**Formation energy and transverse speed of sound in a set of crystals of space group Imm2**

For 6 crystals of space group Imm2, I calculated formation energy and transverse speed of sound with PET-OMat-S in UPET, and the table collects them.

| crystal | formation energy (eV/atom) | transverse speed of sound (km/s) |
|---|---|---|
| TaNbGe2BiSb | -0.1318 | 2.576 |
| Al3SbAsP | -0.3731 | 3.198 |
| Al2InAsP2 | -0.4554 | 3.248 |
| SrEuSiGe3 | -0.4773 | 2.005 |
| Al5Ga2InAs2N6 | -0.5988 | 3.611 |
| Al3PN2 | -0.9868 | 5.334 |

Of all entries, TaNbGe2BiSb shows the highest formation energy, -0.1318 eV/atom, and Al3PN2 the lowest, -0.9868 eV/atom. Mostly, the crystals with a higher transverse speed of sound show a lower formation energy. Not every crystal follows the trend. For Al3SbAsP the transverse speed of sound is 3.198 km/s, higher than the 2.005 km/s of SrEuSiGe3, and still its formation energy (-0.3731 eV/atom) is higher than that of SrEuSiGe3 (-0.4773 eV/atom).

These results say nothing about whether all the crystals can be made, and some of them exist only on paper.